# The density of states near the Fermi level, defect formation energy and outward shift of the neighbours of point defects in crystals that contain tungsten

Each of the 12 point defects in crystals that contain tungsten in the table has its density of states near the Fermi level, defect formation energy and outward shift of the neighbours from a calculation with r2SCAN, run in the unnamed code.

| crystal | crystal structure | defect | DOS within 0.4 eV of the Fermi level (states/eV per atom) | defect formation energy (eV) | mean outward shift of neighbours (Å) |
|---|---|---|---|---|---|
| Nb2WSi3C6 | P3m1 | C vacancy (site 5 of 6), cell of 47 atoms | 0.3 | 1.007 | −0.248 |
| HfWN2 | P-6m2 | W-on-Hf antisite, cell of 36 atoms | 0.2 | 3.066 | −0.047 |
| WMoC | I-4m2 | W vacancy, cell of 29 atoms | 0.5 | 3.171 | −0.037 |
| TiW | P2_1/m | W vacancy, cell of 31 atoms | 1.1 | 3.229 | −0.037 |
| Ta4WMo5 | P4/mmm | Ta vacancy (site 2 of 2), cell of 39 atoms | 0.6 | 5.098 | −0.036 |
| V4W3 | I4/mmm | W vacancy (14-fold site), cell of 34 atoms | 1.1 | 3.663 | −0.033 |
| NbW2S6 | – | S vacancy (next to 2 Nb and 1 W), sheet, cell of 26 atoms | 0.4 | 3.161 | −0.022 |
| W2MoSi6 | C2/m | Si vacancy (next to 3 Mo, 5 Si and 2 W), cell of 26 atoms | 0.3 | 2.827 | −0.014 |
| WMo | Imma | W-on-Mo antisite, cell of 36 atoms | 0.5 | 0.015 | 0.002 |
| HfTi2WO8 | Pmm2 | O vacancy (next to 1 Hf and 2 Ti), cell of 23 atoms | 0.2 | 5.945 | 0.029 |
| TaWO4 | P-42_1m | Ta vacancy, cell of 23 atoms | 0.3 | 3.329 | 0.108 |
| TiIr2WO8 | Immm | Ir vacancy, cell of 23 atoms | 0.3 | 1.209 | 0.170 |

Of all entries, the Ir vacancy in TiIr2WO8 shows the largest outward shift of the neighbours and the C vacancy in Nb2WSi3C6 the smallest outward shift of the neighbours. No clear connection between the outward shift of the neighbours and the density of states near the Fermi level appears among these crystals. Among the 3 crystals that contain oxygen, the mean outward shift of the neighbours is 0.102 Å. The other crystals give a mean of −0.052 Å. Neutral defects only. The reference for exchanged atoms is the pure elements.